Below we give the lattice parameter a, band gap and maximum zone-centre phonon frequency without LO shift for 8 crystals of space group I-43m that contain selenium, as calculated with PBEsol in VASP. We derive the mean atomic mass from each formula, independently of the calculations.

```
crystal    a (Å)  band gap (eV)  mean atomic mass (u)  max. phonon at Γ, no LO shift (cm⁻¹)
TaTl3Se4  7.8114           2.01                   139                                273.19
NbTl3Se4  7.7890           1.85                   128                                312.52
VTl3Se4   7.6587           1.51                   122                                373.69
Na3PSe4   7.2365           0.98                    52                                402.48
Na3SbSe4  7.3981           0.86                    63                                248.02
Na3VSe4   7.2535           0.54                    54                                342.58
Na3AsSe4  7.2899           0.38                    57                                279.13
Na3BiSe4  7.4324           0.00                    74                                206.46
```

Sorting the crystals by mean atomic mass gives exactly the same order as sorting them by lattice parameter a. Band gaps calculated with PBEsol are usually smaller than measured ones.